### Calculated maximum atomic spin moment, density of states near the Fermi level and degree of spin polarisation near the Fermi level for crystals of two elements

For 7 crystals of two elements the calculated maximum atomic spin moment, density of states near the Fermi level and degree of spin polarisation near the Fermi level are given below. The calculations used r2SCAN and were run in VASP 6.6.1. These calculations start from structures relaxed earlier with rev-vdW-DF2.

```
crystal  structure  max. spin moment of an atom (μB)  DOS within 0.2 eV of the Fermi level (states/eV per atom)  degree of spin polarisation (%)
FeCl3     P6_3/mcm                             3.827                                                        0.4                             48.1
CrSe2    CdI2 type                             2.839                                                        0.5                             53.6
FeI3      P6_3/mcm                             3.569                                                        0.6                             23.8
FeCl2         R-3m                             3.608                                                        0.7                            100.0
FeBr2    CdI2 type                             3.577                                                        0.8                            100.0
FeI2     CdI2 type                             3.505                                                        0.9                            100.0
CrBr2    CdI2 type                             3.826                                                        1.3                            100.0
```

Broadly, a higher density of states near the Fermi level comes with a higher degree of spin polarisation near the Fermi level in this table, although the pattern is not strict. The tendency does not hold for FeI3 and FeCl3. Although FeI3 has the higher density of states near the Fermi level, 0.6 states/eV per atom compared with 0.4 states/eV per atom, its degree of spin polarisation near the Fermi level of 23.8 % is lower than the 48.1 % of FeCl3. The density of states near the Fermi level is highest for CrBr2, with 1.3 states/eV per atom, and lowest for FeCl3, with 0.4 states/eV per atom.